### Calculated values of ionisation energy, band gap and surface energy for films with (110) faces

The table below gives the ionisation energy, band gap and surface energy for 12 films with (110) faces. All values were obtained from PBE calculations carried out in ABINIT 10.8.3.

| crystal | crystal structure | film | ionisation energy (eV) | band gap (eV) | surface energy (J/m²) |
|---|---|---|---|---|---|
| BN(110) | zinc blende | 9.0 Å | 6.681 | 2.341 | 2.8 |
| AlN(110) | zinc blende | 7.8 Å | 5.453 | 2.263 | 2.3 |
| AlAs(110) | zinc blende | 16.2 Å | 5.318 | 1.030 | 0.7 |
| CdO(110) | zinc blende | 5.5 Å | 5.584 | 0.820 | 0.7 |
| SnS2(110) | I-42d | 8.7 Å | 6.573 | 1.541 | 0.5 |
| BaTe(110) | rock salt | 10.0 Å | 4.065 | 1.593 | 0.5 |
| AgGaS2(110) | I-42d | 6.1 Å | 6.003 | 1.932 | 0.4 |
| BaSrO2(110) | P4/mmm | 5.4 Å | 2.854 | 1.624 | 0.3 |
| TiSnS4(110) | Imma | 10.2 Å | 6.277 | 0.840 | 0.2 |
| SnS(110) | Pnma | 3.8 Å | 5.260 | 1.036 | 0.2 |
| KI(110) | CsCl type | 12.3 Å | 5.037 | 3.039 | 0.1 |
| CsRbPtCl6(110) | F-43m | 7.4 Å | 6.750 | 2.131 | 0.1 |

The surface energy does not follow the band gap in any clear way across the table. Of all entries, the band gap is largest for KI(110), at 3.039 eV, and smallest for CdO(110), at 0.820 eV. The 3 crystals that contain tin have a mean band gap of 1.139 eV, compared with 1.864 eV for the remaining crystals.